# Table of minimum direct gap and electron affinity for a set of films that contain arsenic

The table below lists the minimum direct gap and electron affinity of 6 films that contain arsenic, as calculated with LDA in VASP 6.6.1. The structures used here were relaxed beforehand with r2SCAN.

| crystal | crystal structure | film | minimum direct gap (eV) | electron affinity (eV) |
|---|---|---|---|---|
| CuGeAsSe(11-20) | R3m | 7.9 Å | 0.503 | 5.0 |
| Ga5AsP3N(100) | Imm2 | 7.5 Å | 0.415 | 4.7 |
| Al3InBAs5(11-20) | R3m | 7.9 Å | 1.107 | 4.4 |
| GaAs(110) | zinc blende | 16.0 Å | 0.756 | 4.3 |
| MgBe2As2(11-20) | P-3m1 | 11.3 Å | 0.784 | 4.0 |
| GaInAs2(11-20) | R3m | 4.2 Å | 1.671 | 3.9 |

The largest minimum direct gap in the table belongs to GaInAs2(11-20) (1.671 eV), the smallest to Ga5AsP3N(100) (0.415 eV). Where the minimum direct gap is larger, the electron affinity is usually smaller. This does not hold for CuGeAsSe(11-20) and Ga5AsP3N(100). The minimum direct gap is 0.503 eV for CuGeAsSe(11-20) and 0.415 eV for Ga5AsP3N(100), while the electron affinity is 5.0 eV and 4.7 eV, so the electron affinity of CuGeAsSe(11-20) is larger.